We calculated the density and mean nearest-neighbour distance of 15 crystals that contain indium with vdW-DF-C09. The calculations were run in SIESTA, and the results are collected in the table below. The mean atomic mass listed here follows from the formula alone and is not an output of the calculations.

| crystal | structure | density (g/cm³) | mean atomic mass (u) | mean nearest-neighbour distance (Å) |
|---|---|---|---|---|
| Al3InAs4 | P-43m | 4.200 | 62 | 2.50 |
| InSi2PO8 | I-4m2 | 4.610 | 27 | 1.71 |
| In4BP5 | Cm | 4.618 | 62 | 2.34 |
| In2BAsP2 | I-4m2 | 4.898 | 63 | 2.35 |
| AlGaIn2As4 | R3m | 4.986 | 78 | 2.52 |
| In2SbP | P3m1 | 5.210 | 96 | 2.64 |
| Ga2InAs3 | P3m1 | 5.266 | 80 | 2.50 |
| In2TeSe | Cm | 5.563 | 109 | 2.73 |
| AlInTe2 | I4/mcm | 5.589 | 99 | 2.85 |
| Ga2In2TeSe3 | Fmm2 | 5.791 | 92 | 2.69 |
| GaInTe2 | I222 | 6.166 | 110 | 2.90 |
| MgInAg2 | Heusler | 7.905 | 89 | 2.89 |
| TiInNi2 | Heusler | 8.386 | 70 | 2.62 |
| InNi2Sn | Heusler | 9.465 | 88 | 2.71 |
| LuInAu2 | Heusler | 14.279 | 171 | 2.96 |

- Broadly, the mean atomic mass follows the mean nearest-neighbour distance: a larger mean nearest-neighbour distance mostly goes with a higher mean atomic mass.
- MgInAg2 and In2SbP show an exception. The mean nearest-neighbour distance is larger for MgInAg2 (2.89 Å, against 2.64 Å for In2SbP), yet the mean atomic mass of MgInAg2 is lower: 89 u against 96 u.
- The mean nearest-neighbour distance ranges from 1.71 Å for InSi2PO8 to 2.96 Å for LuInAu2.

The calculations say nothing about whether each of these crystals can actually be made, and some of them exist only on paper.